For 15 crystals of space group R3m, the table gives the bulk moduli. These are calculated values, obtained with MACE-MPA-0 in MACE 0.3.16. The column with the mean atomic mass needs no calculation, since it follows from the formula.

| crystal | bulk modulus (GPa) | mean atomic mass (u) |
|---|---|---|
| Na4ZnAsP | 28.5 | 37.6 |
| MgBe3Te2S2 | 58.1 | 46.3 |
| KNaPd4O6 | 46.1 | 48.6 |
| Ge4SeS7 | 59.9 | 49.5 |
| CdGeN2 | 115.8 | 53.3 |
| MgZn2Cd2S5 | 56.7 | 54.0 |
| CaHfO2 | 71.1 | 62.6 |
| Mg2Zn3Se5 | 51.9 | 64.0 |
| BeHgS2 | 61.8 | 68.4 |
| BaSrHf6O12 | 121.2 | 74.4 |
| Al2Ga3Bi2P3 | 53.8 | 77.4 |
| GaIn3SbP3 | 59.8 | 78.6 |
| Mn2Fe2Co2PdPt | 137.0 | 80.1 |
| Mg2Zn2Te3Se | 41.2 | 80.1 |
| VTl3SeS3 | 26.0 | 104.9 |

In this table there is no clear relation between the bulk modulus and the mean atomic mass. With almost equal bulk modulus (59.9 GPa for Ge4SeS7, 59.8 GPa for GaIn3SbP3), these two still differ clearly in mean atomic mass: 49.5 u against 78.6 u. The bulk modulus is highest for Mn2Fe2Co2PdPt, with 137.0 GPa, and lowest for VTl3SeS3, with 26.0 GPa.